### Table of elastic constant C44, elastic constant C13 and Poisson's ratio for crystals of three elements

This table collects the elastic constant C44, elastic constant C13 and Poisson's ratio of 12 crystals of three elements. The values come from LDA calculations carried out in VASP.

```
crystal          C44 (GPa)  C13 (GPa)  Poisson's ratio
Cd6SeS5 (P3m1)          15       48.7            0.375
YAlO3 (R-3)             82      113.4            0.329
Rb2PdC2 (P-3m1)          5       12.3            0.324
LuGaO3 (R3c)            70      104.1            0.313
GaInN2 (P3m1)           63      101.2            0.303
In3As2P (I-4m2)         39       50.4            0.298
ZnGeN2 (R-3m)           63      104.4            0.293
ZnSiN2 (R3m)            82      105.4            0.287
HfNbN2 (P4/mmm)        116      132.1            0.286
NaInO2 (R-3m)           50       53.2            0.256
MoAsBr (R3m)            25       25.4            0.228
ScAlN2 (P4/mmm)        208      138.7            0.192
```

A higher elastic constant C44 generally goes with a higher elastic constant C13. Compare LuGaO3 and ZnGeN2. The elastic constant C44 is higher for LuGaO3 (70 GPa) than for ZnGeN2 (63 GPa), while the elastic constant C13 is lower for LuGaO3 (104.1 GPa) than for ZnGeN2 (104.4 GPa). ScAlN2 shows the highest elastic constant C13 of the set, 138.7 GPa, and Rb2PdC2 the lowest, 12.3 GPa. Crystals that contain nitrogen, 5 in number, show a mean elastic constant C13 of 116.4 GPa, while the others show 58.2 GPa.